## Computed defect formation energy and maximum shift of a host atom for point defects in crystals that contain aluminium

Using UPET 0.3.1 and PET-OMat-S, we obtained the defect formation energy and maximum shift of a host atom of 14 point defects in crystals that contain aluminium, listed in the table that follows.

| crystal | crystal structure | defect | defect formation energy (eV) | max. shift of a host atom (Å) |
|---|---|---|---|---|
| AlIr | CsCl type | Ir-on-Al antisite, cell of 32 atoms | 5.6 | 0.062 |
| Al3InO6 | R-3 | In-on-Al antisite (site 2 of 2), cell of 30 atoms | 4.9 | 0.274 |
| Al5AsP4 | Imm2 | P-on-Al antisite (next to 2 As and 2 P), cell of 30 atoms | 2.7 | 0.063 |
| AlBN2 | Cm | B interstitial, cell of 33 atoms | 2.5 | 1.312 |
| Al3As2P | I-4m2 | As-on-Al antisite (next to 4 As), cell of 54 atoms | 2.1 | 0.113 |
| Sc2AlN3 | I4/mmm | Al-on-Sc antisite, cell of 30 atoms | 1.6 | 0.144 |
| Al2Pt | antifluorite | Pt vacancy, cell of 23 atoms | 1.0 | 0.011 |
| Al2Au | antifluorite | Al vacancy, cell of 23 atoms | 0.8 | 0.041 |
| Ti2AlCu | P4/mmm | Cu-on-Al antisite, cell of 32 atoms | 0.8 | 0.025 |
| Al8CdCu3 | Cmmm | Al vacancy (next to 6 Al, 1 Cd and 3 Cu), cell of 23 atoms | 0.8 | 2.211 |
| MgAl2 | I4/mmm | Al vacancy, cell of 26 atoms | 0.7 | 0.079 |
| ScAl2InN4 | Pm | Li interstitial, cell of 33 atoms | 0.6 | 0.150 |
| Zr2AlC | P6_3/mmc | Al interstitial, cell of 33 atoms | -0.8 | 0.938 |
| YAl2In2N5 | R3m | Al-on-In antisite (site 2 of 2), cell of 40 atoms | -2.3 | 0.158 |

We find no clear relation between the maximum shift of a host atom and the defect formation energy in this table. The maximum shift of a host atom ranges from 0.011 Å for the Pt vacancy in Al2Pt to 2.211 Å for the Al vacancy in Al8CdCu3.

The defects considered here are neutral. Their energies are given for atoms exchanged with the pure elements.